**Calculated effective hole mass, volume per atom and band gap of crystals that contain hafnium**

This entry gives the calculated effective hole mass, volume per atom and band gap for 11 crystals that contain hafnium, obtained with TPSS in VASP.

| crystal | structure | hole mass (mₑ) | volume per atom (Å³) | band gap (eV) |
|---|---|---|---|---|
| HfO2 | Pca2_1 | 1.88 | 11.12 | 4.46 |
| HfO2 | Pbca | 1.71 | 13.11 | 4.43 |
| Sr2HfGeO6 | Fm-3m | 1.14 | 12.56 | 4.41 |
| Sr2ZrHfO6 | I4/m | 2.31 | 13.92 | 3.95 |
| KLaHf2O6 | Amm2 | 1.36 | 13.93 | 3.59 |
| Zr2HfTiO8 | P1 | 2.87 | 11.33 | 2.85 |
| HfSnO3 | cubic perovskite | 0.39 | 13.96 | 1.76 |
| HfS2 | Pca2_1 | 0.37 | 19.69 | 1.22 |
| Hf2SN2 | P-3m1 | 0.41 | 14.26 | 0.93 |
| HfSi2C3 | P6_3mc | 0.50 | 12.18 | 0.89 |
| HfSe2 | Pca2_1 | 0.27 | 22.84 | 0.86 |

The table places HfSe2 at the top in volume per atom with 22.84 Å³ and HfO2 (Pca2_1) at the bottom with 11.12 Å³. A larger effective hole mass generally goes along with a smaller volume per atom in this table, although the trend is not strict. One exception involves Sr2ZrHfO6 and HfSi2C3. The effective hole mass of Sr2ZrHfO6 (2.31 mₑ) exceeds that of HfSi2C3 (0.50 mₑ), while its volume per atom (13.92 Å³) is larger than that of HfSi2C3 (12.18 Å³). A mean volume per atom of 12.85 Å³ holds for the 7 crystals that contain oxygen, against 17.24 Å³ for the rest. In the series HfO2 (Pca2_1) 11.12 Å³, HfS2 19.69 Å³, HfSe2 22.84 Å³, one element moves down its group of the periodic table, and the volume per atom rises at each step.